**A table of mean nearest-neighbour distance and minimum optical phonon frequency for crystals of space group R-3m**

All the values in the table below come from calculations, not measurements: SevenNet-0 in SevenNet 0.13.0 was used to work out the mean nearest-neighbour distance and minimum optical phonon frequency of 8 crystals of space group R-3m.

\begin{tabular}{lrr}
\hline
crystal & mean nearest-neighbour distance (Å) & min. optical phonon at Γ (cm⁻¹) \\
\hline
Hg2SeS & 2.84 & -133.57 \\
BaPbBr2F2 & 2.90 & -97.15 \\
Hf5Al2C3 & 2.42 & 33.48 \\
InCuF4 & 2.21 & 52.17 \\
Ca2TeO & 2.74 & 74.88 \\
ScAgO2 & 2.11 & 91.07 \\
MgCuO2 & 2.12 & 141.03 \\
ScHfC2 & 2.33 & 173.05 \\
\hline
\end{tabular}

The minimum optical phonon frequency ranges from -133.57 cm⁻¹ for Hg2SeS up to 173.05 cm⁻¹ for ScHfC2. Broadly speaking, where the mean nearest-neighbour distance is larger, the minimum optical phonon frequency is lower. Compare ScHfC2 with ScAgO2. Although ScHfC2 has the larger mean nearest-neighbour distance of the two (2.33 Å and 2.11 Å), its minimum optical phonon frequency of 173.05 cm⁻¹ is higher than the 91.07 cm⁻¹ of ScAgO2. If we pick out the 3 crystals that contain oxygen, their average minimum optical phonon frequency is 102.33 cm⁻¹. For the others, it is 5.60 cm⁻¹. Look out for any negative numbers in this table. By convention, a negative phonon frequency represents an imaginary one, and that means the structure is not stable as it stands.